### Calculated net spin moments per atom of crystals of three elements

Using MS2 in GPAW, I worked out the net spin moments per atom for 6 crystals of three elements, and these calculated values make up the table below. All structures had first been relaxed with rev-vdW-DF2, and these relaxed structures were then used for the calculations. The mean atomic mass is fixed by the formula, so it is not one of the calculated results.

```
crystal,net moment per atom (μB),mean atomic mass (u)
TaCrSe4 (Pmn2_1),0.478,91.47
Mn4Te3Se (P4mm),0.000,85.19
Cr2TeSe (P4mm),0.127,77.64
Mn2AsCl (P4mm),0.000,55.06
Mn2Ge2O5 (P-3m1),0.634,37.24
MnPS3 (C2/m),0.000,36.42
```

I could not find a clear connection between the mean atomic mass and the net spin moment per atom in these results.